### Band gaps of crystals that contain selenium

I calculated the band gaps of 14 crystals that contain selenium with HSE12s in VASP, and the table below lists the results. The structures are not relaxed at this level. I took them from an r2SCAN relaxation done beforehand. The mean atomic mass is fixed by the formula, so it is not part of the calculated results.

| crystal | band gap (eV) | mean atomic mass (u) |
|---|---|---|
| HgSe (rock salt) | 0.000 | 139.78 |
| SnPb5TeSe5 (P3m1) | 0.619 | 139.76 |
| GeBi2Te2Se2 (R-3m) | 0.000 | 129.10 |
| GeSb2Te2Se2 (R-3m) | 0.000 | 104.18 |
| SrAg2Se2 (P-3m1) | 1.607 | 92.26 |
| Cu2HgPbSeS3 (Cm) | 0.000 | 88.75 |
| InCuSe2 (P-4m2) | 0.898 | 84.08 |
| In4Cu2AsPSe4 (C222) | 0.826 | 84.01 |
| Ge5SnTeSe5 (P3m1) | 0.509 | 83.69 |
| Cu2HgGeSeS3 (Cm) | 1.158 | 71.93 |
| AlGaSe5 (I-4) | 2.400 | 70.22 |
| ZnCu2GeSe2S2 (Pmn2_1) | 1.717 | 60.90 |
| Al4Cu2AsPSe4 (C222) | 2.064 | 54.73 |
| CaMg3Se4 (Cm) | 3.552 | 53.61 |

On the whole the band gap falls as the mean atomic mass rises, with some exceptions. SrAg2Se2 and Ge5SnTeSe5 do not fit the trend: mean atomic mass 92.26 u against 83.69 u, yet band gap 1.607 eV against 0.509 eV, so the band gap of SrAg2Se2 is larger. SnPb5TeSe5 and Cu2HgPbSeS3 also go against the trend. SnPb5TeSe5 has the higher mean atomic mass of the two (139.76 u against 88.75 u), but its band gap is larger than that of Cu2HgPbSeS3 (0.619 eV against 0.000 eV). Averaged over the 4 crystals that contain tellurium, the band gap is 0.282 eV. For the rest it is 1.422 eV.